### Crystals of space group Pnma that contain hydrogen: calculated mean nearest-neighbour distance, lattice parameter b and minimum direct gap

For 7 crystals of space group Pnma that contain hydrogen, the mean nearest-neighbour distance, lattice parameter b and minimum direct gap were calculated with PBE in the unnamed code. The values are collected in the following table.

```
crystal  mean nearest-neighbour distance (Å)  b (Å)  minimum direct gap (eV)
FeHO2                                   1.43   3.02                     0.47
CrHO2                                   1.40   3.01                     1.50
GaHO2                                   1.41   3.01                     3.34
BaH2                                    2.67   4.16                     3.39
CaH2                                    2.29   3.57                     3.75
ScHO2                                   1.46   3.23                     4.67
AlHO2                                   1.39   2.87                     5.53
```

The mean nearest-neighbour distance and the lattice parameter b tend to rise together: where the mean nearest-neighbour distance is larger, the lattice parameter b is mostly larger too. Of all entries, BaH2 shows the largest lattice parameter b and AlHO2 the smallest, with values of 4.16 Å and 2.87 Å.